**Table of density, formation energy and mean nearest-neighbour distance for crystals that contain thorium**

Below are the density, formation energy and mean nearest-neighbour distance of 18 crystals that contain thorium. They were calculated with PBEsol. The program was the unnamed code.

| crystal | structure | density (g/cm³) | formation energy (eV/atom) | mean nearest-neighbour distance (Å) |
|---|---|---|---|---|
| ThGaIr | P-62m | 13.671 | -0.9008 | 2.78 |
| ThPt2Ge2 | I4/mmm | 13.565 | -0.8485 | 2.64 |
| ThCoAu | P6_3/mmc | 13.268 | -0.2906 | 2.70 |
| ThPb | R-3m | 12.537 | -0.2305 | 3.42 |
| ThReB4 | Cmmm | 11.700 | -0.5902 | 2.02 |
| Th2Co17 | R-3m | 10.361 | -0.1067 | 2.41 |
| Th2FeReB8 | Amm2 | 10.342 | -0.5736 | 2.00 |
| ThLaW2B8 | Amm2 | 10.181 | -0.5428 | 2.05 |
| Th2CeO6 | Immm | 9.282 | -3.8075 | 2.37 |
| ThAs2 | P4/nmm | 9.073 | -1.0619 | 2.93 |
| ThSbS | P4/nmm | 8.855 | -1.4143 | 2.86 |
| Th2SiGeTe2 | P4/nmm | 8.731 | -0.9738 | 3.05 |
| Th2BrN2Cl | P4mm | 8.539 | -2.1540 | 2.63 |
| ThLaZn4 | Pmma | 8.361 | -0.2902 | 2.79 |
| ThSi2 | I4/mmm | 8.069 | -0.3668 | 2.73 |
| ThP2C | R-3m | 7.761 | -0.0698 | 1.99 |
| ThTi2O6 | C2/c | 6.539 | -3.4009 | 1.95 |
| ThGa12 | Fm-3m | 6.259 | 0.0814 | 2.45 |

Among these crystals, the mean nearest-neighbour distance is largest for ThPb (3.42 Å). It is smallest for ThTi2O6 (1.95 Å). No clear link between the mean nearest-neighbour distance and the density appears in this table. Calculations of this kind do not show whether these crystals can be made. Some of them exist only on paper.